Mean nearest-neighbour distance and band gap of films with (010) faces that contain aluminium: calculated values

Calculations with PBE in VASP gave the mean nearest-neighbour distance and band gap shown below for 7 films with (010) faces that contain aluminium.

```
crystal,crystal structure,film,mean nearest-neighbour distance (Å),band gap (eV)
Al2InP3(010),Imm2,12.0 Å,2.392,1.122
Al4SbAsP2(010),Cm,8.1 Å,2.409,1.115
Al2GaAs2P(010),–,"12 Å, P at the surface",2.424,1.064
AlIn2As2P(010),Cm,4.2 Å,2.440,1.810
AlIn2As3(010),Cc,19.2 Å,2.539,0.673
TiNbAl6(010),C2/m,5.8 Å,2.700,0.000
TiAl2(010),–,"12 Å, Al at the surface",2.729,0.000
```

Crystals with a larger band gap mostly have a smaller mean nearest-neighbour distance. Compare AlIn2As2P(010) and Al4SbAsP2(010). The band gap is 1.810 eV for AlIn2As2P(010) and 1.115 eV for Al4SbAsP2(010), and the mean nearest-neighbour distance is 2.440 Å for AlIn2As2P(010) and 2.409 Å for Al4SbAsP2(010). The crystal with the larger band gap thus has the larger mean nearest-neighbour distance, against the tendency. Of all entries, TiAl2(010) has the largest mean nearest-neighbour distance (2.729 Å). The smallest belongs to Al2InP3(010) (2.392 Å).